Computed formation energy, band gap and lattice parameter c of crystals of space group R-3c

Calculations with r2SCAN+D3(BJ) in the unnamed code give the formation energy, band gap and lattice parameter c of 10 crystals of space group R-3c. The table collects the results.

| crystal | formation energy (eV/atom) | band gap (eV) | c (Å) |
|---|---|---|---|
| Rh2O3 | -0.8907 | 0.99 | 13.83 |
| Mg3N2 | -0.9276 | 1.91 | 14.18 |
| LiOsO3 | -1.4831 | 0.00 | 13.01 |
| LiWO3 | -2.2954 | 0.00 | 13.49 |
| Zr3O2 | -2.3440 | 0.00 | 15.80 |
| LiNbO3 | -2.7873 | 3.01 | 13.64 |
| LiTaO3 | -2.9534 | 3.81 | 13.65 |
| Sr3LiNbO6 | -3.0627 | 3.86 | 11.11 |
| Sr3LiTaO6 | -3.1326 | 4.36 | 11.12 |
| Al2O3 | -3.3552 | 7.24 | 12.96 |

On the whole, the band gap is smaller where the formation energy is higher. This is a tendency, not a law. Mg3N2 is an exception. Its formation energy is higher than that of Zr3O2 (-0.9276 eV/atom against -2.3440 eV/atom). Yet its band gap, 1.91 eV, is larger than that of Zr3O2, 0.00 eV. Another exception appears when Rh2O3 is compared with LiOsO3. Rh2O3 has a higher formation energy (-0.8907 eV/atom against -1.4831 eV/atom). Its band gap is still larger (0.99 eV against 0.00 eV).